### Results for crystals that contain oxygen: density and minimum optical phonon frequency

We consider 14 crystals that contain oxygen. Their density and minimum optical phonon frequency were computed in the unnamed code at the r2SCAN level and are listed below.

| crystal | structure | density (g/cm³) | min. optical phonon at Γ (cm⁻¹) |
|---|---|---|---|
| CO2 | P6_222 | 3.036 | -260.69 |
| LuScAl2O6 | I-42m | 6.422 | -252.70 |
| KLaTi2O6 | Amm2 | 5.144 | 32.95 |
| ScTa3O9 | Pnma | 8.383 | 38.76 |
| Zn3CdSO3 | Pm | 5.424 | 43.61 |
| KLaHfO4 | P4/nmm | 6.343 | 45.17 |
| SrPb3O4 | I4mm | 7.836 | 58.00 |
| PbTiO3 | R3m | 8.025 | 58.21 |
| Sr2Ca2As2O | Imm2 | 3.974 | 70.13 |
| CsNbO3 | P4mm | 5.035 | 88.85 |
| GaInCu2O4 | C2/m | 6.355 | 97.43 |
| Ca2SnO4 | Pbam | 4.790 | 107.23 |
| GaHO2 | Pmn2_1 | 5.411 | 158.02 |
| Ti2O3 | R-3c | 4.629 | 215.32 |

At the top of the range lies ScTa3O9, with a density of 8.383 g/cm³. At the bottom lies CO2, with 3.036 g/cm³. Here the density does not follow the minimum optical phonon frequency in any clear way. By convention, imaginary phonon frequencies appear in the table with a negative sign. Such a frequency means that this form of the structure is not stable.